Using r2SCAN+rVV10 in VASP, we calculated the band gaps of 8 crystals of space group C2/m that contain sulfur, and the results are listed below. The structures used here had been relaxed beforehand with a different method, PBE+D3(BJ). Unlike the other columns, the mean atomic mass comes straight from the formula rather than from the calculations.

```
crystal      mean atomic mass (u)  band gap (eV)
Bi4Te3S3                   131.49          0.000
HfSeS                       96.51          0.858
PdPtS2                      91.41          0.000
Hg3Bi2S2Cl8                 91.16          3.304
HfPtS4                      83.64          0.605
ZrPtS4                      69.09          0.592
TiPtS4                      61.86          0.224
TiNbS4                      44.84          0.000
```

Consider the series TiPtS4 0.224 eV, ZrPtS4 0.592 eV, HfPtS4 0.605 eV, where one element moves down its group. Each step raises the band gap. No clear pattern connects mean atomic mass with band gap across the table. PdPtS2 and Hg3Bi2S2Cl8 have nearly the same mean atomic mass (91.41 u and 91.16 u), but their band gap differs clearly: 0.000 eV against 3.304 eV.